## Volumes per atom for a set of crystals of four elements

Listed are 11 crystals of four elements and their volumes per atom. The calculations used PBEsol and were carried out in VASP. The mean atomic mass is given for reference. It is derived from the formula, not computed.

```
crystal      structure  mean atomic mass (u)  volume per atom (Å³)
Mg3ScAlO6          R3m                 21.90                  11.5
K3TaV2O9        P4/mmm                 36.27                  11.5
MgZnCd2F8         Immm                 38.87                  13.3
NaLiIr2O6           R3                 51.04                  10.3
Ba2ZrGeO6        Fm-3m                 53.45                  13.1
Sr3HfSn2S9        Cmmm                 64.49                  24.4
Al2In5Sb2N5        R3m                 67.26                  18.1
In4CuAg3S8          Pm                 68.93                  23.1
TaNb3Si3Ge          Pm                 77.07                  16.0
CdAu2SiSe4         I-4                106.29                  24.8
SrHfBi2Sb2        Aem2                154.60                  29.2
```

There is a broad trend in the table. A higher mean atomic mass tends to go with a larger volume per atom, though not in every case. Compare TaNb3Si3Ge with Sr3HfSn2S9. With 77.07 u against 64.49 u, TaNb3Si3Ge has the higher mean atomic mass. Its volume per atom, however, is smaller, at 16.0 Å³ against 24.4 Å³. Crystals that contain oxygen, 4 in all, average 11.6 Å³ in volume per atom, against 21.3 Å³ for the rest.